Listed below are the minimum direct gaps of 14 crystals of space group Imm2, as calculated with HSE03 using VASP. The structures used here were obtained from a previous relaxation with PBEsol. The mean atomic mass is given for reference and is derived from the chemical formula alone.

| crystal | minimum direct gap (eV) | mean atomic mass (u) |
|---|---|---|
| Zn5TeSe2S2 | 1.98 | 68 |
| In3SbAsP | 0.37 | 95 |
| Mg2Zn3Te5 | 2.35 | 88 |
| Al2GaSb2As | 1.23 | 74 |
| Al3Sb2P | 1.36 | 59 |
| MgZnHgTe3 | 1.36 | 112 |
| AlB2AsP2 | 0.83 | 31 |
| Ga3Sb2P | 0.83 | 81 |
| Mg2Cd3Te5 | 2.02 | 102 |
| Mg2Hg3Te5 | 0.94 | 129 |
| YScGaN3 | 2.55 | 41 |
| Zn3CdHgSe5 | 1.35 | 90 |
| Ga3As2P | 1.68 | 65 |
| Si4GeSn | 0.71 | 51 |

Of the crystals listed, YScGaN3 has the largest minimum direct gap (2.55 eV) and In3SbAsP the smallest minimum direct gap (0.37 eV). No clear relation between the minimum direct gap and the mean atomic mass is apparent in this table. A mean minimum direct gap of 0.95 eV is obtained for the 4 crystals that contain antimony, compared with 1.58 eV for the rest.